Computed values for point defects in crystals that contain tungsten: density of states near the Fermi level and defect formation energy

Calculations with rev-vdW-DF2 in Quantum ESPRESSO 7.5 gave the density of states near the Fermi level and defect formation energy of 12 point defects in crystals that contain tungsten. The table below shows the results.

```json
[
  {"crystal": "WC", "crystal structure": "R3m", "defect": "C vacancy (site 1 of 2), cell of 27 atoms", "DOS within 0.4 eV of the Fermi level (states/eV per atom)": 0.4, "defect formation energy (eV)": 0.02},
  {"crystal": "PtWTeS3", "crystal structure": "P3m1", "defect": "Pt-on-W antisite, cell of 24 atoms", "DOS within 0.4 eV of the Fermi level (states/eV per atom)": 0.6, "defect formation energy (eV)": 2.27},
  {"crystal": "TaWSe4", "crystal structure": "P-6m2", "defect": "W-on-Se antisite (next to 3 W), cell of 24 atoms", "DOS within 0.4 eV of the Fermi level (states/eV per atom)": 0.5, "defect formation energy (eV)": 5.04},
  {"crystal": "NbW2MoSe8", "crystal structure": "P-6m2", "defect": "Nb-on-W antisite, cell of 36 atoms", "DOS within 0.4 eV of the Fermi level (states/eV per atom)": 0.4, "defect formation energy (eV)": -0.94},
  {"crystal": "TaWTe4", "crystal structure": "P-6m2", "defect": "Te interstitial, cell of 25 atoms", "DOS within 0.4 eV of the Fermi level (states/eV per atom)": 0.3, "defect formation energy (eV)": 2.63},
  {"crystal": "Nb2W2Te3Se5", "crystal structure": "P3m1", "defect": "Te-on-Nb antisite (next to 3 Se and 3 Te), cell of 36 atoms", "DOS within 0.4 eV of the Fermi level (states/eV per atom)": 0.4, "defect formation energy (eV)": 3.42},
  {"crystal": "NbWMo2S8", "crystal structure": "Pmm2", "defect": "W-on-Mo antisite (site 2 of 2), cell of 24 atoms", "DOS within 0.4 eV of the Fermi level (states/eV per atom)": 0.3, "defect formation energy (eV)": 0.20},
  {"crystal": "WSnSe2S2", "crystal structure": "P3m1", "defect": "Se vacancy (next to 3 W), cell of 23 atoms", "DOS within 0.4 eV of the Fermi level (states/eV per atom)": 0.4, "defect formation energy (eV)": 3.70},
  {"crystal": "TaWSe3S", "crystal structure": "P3m1", "defect": "Ta vacancy, cell of 23 atoms", "DOS within 0.4 eV of the Fermi level (states/eV per atom)": 0.3, "defect formation energy (eV)": 4.37},
  {"crystal": "NbWTeSe3", "crystal structure": "P3m1", "defect": "Nb vacancy, cell of 23 atoms", "DOS within 0.4 eV of the Fermi level (states/eV per atom)": 0.4, "defect formation energy (eV)": 4.22},
  {"crystal": "NbWTe4", "crystal structure": "P-6m2", "defect": "Nb-on-Te antisite (next to 3 Nb), cell of 24 atoms", "DOS within 0.4 eV of the Fermi level (states/eV per atom)": 0.3, "defect formation energy (eV)": 2.64},
  {"crystal": "NbWTe2Se2", "crystal structure": "P3m1", "defect": "W-on-Te antisite (next to 3 W), cell of 24 atoms", "DOS within 0.4 eV of the Fermi level (states/eV per atom)": 0.6, "defect formation energy (eV)": 4.20}
]
```

These crystals show no clear trend in the defect formation energy with the density of states near the Fermi level. The 7 crystals that contain selenium have a mean defect formation energy of 3.43 eV. The others have a mean of 1.55 eV. The lowest defect formation energy is found for the Nb-on-W antisite in NbW2MoSe8, with -0.94 eV. The highest is found for the W-on-Se antisite in TaWSe4, with 5.04 eV.

All defects here are neutral, and their energies refer to atoms exchanged with the pure elements.